# Data memo: change in volume per atom, maximum gap near the Fermi level and distance to the site's neighbours of point defects in crystals that contain zinc

Calculations with PBEsol in VASP 6.6.1 gave the change in volume per atom, maximum gap near the Fermi level and distance to the site's neighbours shown below for 11 point defects in crystals that contain zinc.

```
crystal     crystal structure                                                                defect  change in volume (%)  max. gap near the Fermi level (eV)  mean distance to neighbours (Å)
Mg3ZnO4                  Pmm2  Al-doped, +0.75% biaxial strain in the (010) plane, cell of 32 atoms                   0.0                                 2.0                           1.8924
NaZnAs                 P4/nmm                    6.25% Te, +2.25% biaxial strain in the (001) plane                   0.9                                 0.4                           2.8453
Mg3ZnSe4                 Cmmm                                            In-doped, cell of 32 atoms                   1.4                                 0.4                           2.7633
MgZn2CdO4                  Pm                                                              12.5% In                   2.4                                 0.6                           2.0841
Mg3Zn2O5                 Immm                                                                10% As                  15.7                                 1.1                           2.5987
ZnCdSe2                  P3m1                                            As-doped, cell of 36 atoms                  -0.2                                 0.4                           2.5114
Zn5HgSe6                   Pm                                                              8.33% Cl                   2.1                                 0.4                           2.6312
ZnS                  wurtzite                                                              12.5% Au                   1.4                                 1.4                           2.4192
Zn3AlGaO6                 R3m                                            Si-doped, cell of 44 atoms                  -0.8                                 1.2                           1.7372
Zn3CdSeS3                 R3m                                                              16.7% Au                   1.3                                 0.8                           2.4575
Zn2CdHgTe4                I-4                                            Ga-doped, cell of 32 atoms                  -0.1                                 0.4                           2.7746
```

Crystals with a larger maximum gap near the Fermi level mostly have a smaller distance to the site's neighbours. Compare Mg3Zn2O5 with 10% As and MgZn2CdO4 with 12.5% In. The maximum gap near the Fermi level is 1.1 eV for Mg3Zn2O5 with 10% As and 0.6 eV for MgZn2CdO4 with 12.5% In, and the distance to the site's neighbours is 2.5987 Å for Mg3Zn2O5 with 10% As and 2.0841 Å for MgZn2CdO4 with 12.5% In. The crystal with the larger maximum gap near the Fermi level thus has the larger distance to the site's neighbours, against the tendency. Averaged over the 4 crystals that contain oxygen, the distance to the site's neighbours is 2.0781 Å. Over the remaining crystals it is 2.6289 Å.